**Crystals of space group Pm compared by mean nearest-neighbour distance, effective electron mass and effective hole mass**

This entry covers 10 crystals of space group Pm. Their mean nearest-neighbour distance, effective electron mass and effective hole mass were calculated with r2SCAN, using VASP 6.6.1.

| crystal | mean nearest-neighbour distance (Å) | electron mass (mₑ) | hole mass (mₑ) |
|---|---|---|---|
| In2AsP | 2.5797 | 0.038 | 0.10 |
| TiSi2GeO8 | 1.8203 | 1.116 | 1.52 |
| Zn6WMoN8 | 1.9284 | 1.495 | 1.40 |
| Zn5Cd3O8 | 2.0014 | 0.100 | 0.34 |
| Si5SnC6 | 1.8962 | 0.294 | 0.55 |
| Mg3Zn2Cd3Se8 | 2.5295 | 0.147 | 0.42 |
| LaLuY2O6 | 2.2620 | 1.191 | 1.17 |
| Mg3Zn2Cd3S8 | 2.4102 | 0.212 | 0.59 |
| Mg3Zn2Cd3Te8 | 2.7329 | 0.135 | 0.35 |
| ZnGa2SnN4 | 1.9639 | 0.109 | 0.34 |

Of all entries, TiSi2GeO8 shows the largest effective hole mass (1.52 mₑ). The smallest effective hole mass belongs to In2AsP (0.10 mₑ). Where the effective hole mass is larger, the effective electron mass is mostly larger too. Compare TiSi2GeO8 with Zn6WMoN8. The effective hole mass of TiSi2GeO8 is larger, at 1.52 mₑ versus 1.40 mₑ. Its effective electron mass, at 1.116 mₑ versus 1.495 mₑ, is smaller all the same. Mg3Zn2Cd3S8 0.59 mₑ, Mg3Zn2Cd3Se8 0.42 mₑ, Mg3Zn2Cd3Te8 0.35 mₑ: one element is replaced by the one below it in the same group. The effective hole mass goes down every time. Split the table into the 3 crystals that contain oxygen and the rest. The mean effective hole mass is 1.01 mₑ for the first group and 0.54 mₑ for the second.